The minimum direct gap and effective hole mass given here for 10 crystals of two elements are calculated values (TASK, GPAW). The calculations used crystal structures that had been relaxed with HSE06.

| crystal | structure | minimum direct gap (eV) | hole mass (mₑ) |
|---|---|---|---|
| SiGe | P-6m2 | 1.43 | 0.199 |
| InP | zinc blende | 1.77 | 0.214 |
| HfSe2 | P4_2/nmc | 1.32 | 0.372 |
| HfS2 | P4_2/nmc | 1.87 | 0.471 |
| ZnS | wurtzite | 3.83 | 0.504 |
| Ag3P | ReO3 type | 2.13 | 0.599 |
| GeSe2 | I-42d | 2.86 | 0.644 |
| MgS | wurtzite | 6.02 | 0.875 |
| SnO2 | rutile | 2.80 | 1.545 |
| Na3P | ReO3 type | 1.93 | 1.845 |

The effective hole mass ranges from 0.199 mₑ for SiGe to 1.845 mₑ for Na3P. A larger effective hole mass is mostly accompanied by a larger minimum direct gap in this table. Compared with ZnS, Na3P has a larger effective hole mass (1.845 mₑ against 0.504 mₑ) and nevertheless a smaller minimum direct gap (1.93 eV against 3.83 eV).